For 15 crystals that contain oxygen, minimum direct gap and effective electron mass were calculated with LDA using CP2K 2026.2. The results are listed below. Before the calculations, each structure was relaxed with PBE+D3(BJ). The mean atomic mass column is derived from the formula and was not calculated.

| crystal | structure | mean atomic mass (u) | minimum direct gap (eV) | electron mass (mₑ) |
|---|---|---|---|---|
| AgSO3F | C2/m | 34 | 2.34 | 0.55 |
| MgSn5O6 | Pm | 59 | 1.87 | 0.36 |
| MgSn3O4 | P4mm | 56 | 1.83 | 0.44 |
| TiPb9O11 | P4 | 99 | 1.83 | 0.45 |
| ZnSnO2 | P2_1/m | 54 | 1.49 | 0.39 |
| YAgH4O4 | P2/m | 26 | 1.43 | 0.41 |
| AgAsH4O4 | P2/m | 25 | 1.17 | 0.61 |
| K2Na2Br2O | I4/mmm | 43 | 0.96 | 0.34 |
| AgSbH4O4 | P2/m | 30 | 0.93 | 0.51 |
| Mg2CdSn3O6 | P4mm | 51 | 0.75 | 0.61 |
| Rb2Na2Br2O | I4/mmm | 56 | 0.71 | 0.32 |
| ZnCdSn2O4 | P4mm | 60 | 0.64 | 0.45 |
| V2Mo2O11 | R-3m | 31 | 0.62 | 0.59 |
| Cs2Na2Br2O | I4/mmm | 70 | 0.60 | 0.35 |
| Na2Tl2Br2O | I4/mmm | 90 | 0.55 | 0.61 |

In the series K2Na2Br2O 0.34 mₑ, Rb2Na2Br2O 0.32 mₑ, Cs2Na2Br2O 0.35 mₑ, only one element changes, but effective electron mass neither rises nor falls throughout. The data show no consistent pattern between mean atomic mass and effective electron mass.